Using GPAW and LDA, the density of states near the Fermi level and work function were calculated for 9 films with (110) faces, as listed in the table below. The structures used here come from an earlier relaxation with PBE.

```json
[
  {"crystal": "Fe3CoB2(110)", "crystal structure": "Fmm2", "film": "3.6 Å", "DOS within 0.2 eV of the Fermi level (states/eV per atom)": 0.968, "work function (eV)": 4.317},
  {"crystal": "AlGaCo2(110)", "crystal structure": "P4/mmm", "film": "8.1 Å", "DOS within 0.2 eV of the Fermi level (states/eV per atom)": 0.792, "work function (eV)": 5.090},
  {"crystal": "TaW(110)", "crystal structure": "CsCl type", "film": "9.2 Å", "DOS within 0.2 eV of the Fermi level (states/eV per atom)": 0.844, "work function (eV)": 4.977},
  {"crystal": "TiSi(110)", "crystal structure": "–", "film": "7 Å, Si at the surface", "DOS within 0.2 eV of the Fermi level (states/eV per atom)": 0.956, "work function (eV)": 4.667},
  {"crystal": "Al2CoRu(110)", "crystal structure": "Heusler", "film": "8.3 Å", "DOS within 0.2 eV of the Fermi level (states/eV per atom)": 0.933, "work function (eV)": 5.007},
  {"crystal": "FeCo2Si(110)", "crystal structure": "Heusler", "film": "6.0 Å", "DOS within 0.2 eV of the Fermi level (states/eV per atom)": 0.909, "work function (eV)": 4.760},
  {"crystal": "FeCo(110)", "crystal structure": "–", "film": "8 Å, Fe at the surface", "DOS within 0.2 eV of the Fermi level (states/eV per atom)": 0.831, "work function (eV)": 4.434},
  {"crystal": "Ta(110)", "crystal structure": "bcc", "film": "7.0 Å", "DOS within 0.2 eV of the Fermi level (states/eV per atom)": 1.358, "work function (eV)": 4.981},
  {"crystal": "Ir(110)", "crystal structure": "fcc", "film": "6.8 Å", "DOS within 0.2 eV of the Fermi level (states/eV per atom)": 1.580, "work function (eV)": 5.109}
]
```

The density of states near the Fermi level and the work function vary largely independently of each other across the table. Of all the crystals listed, Ir(110) comes out with the largest work function (5.109 eV), while Fe3CoB2(110) has the smallest (4.317 eV).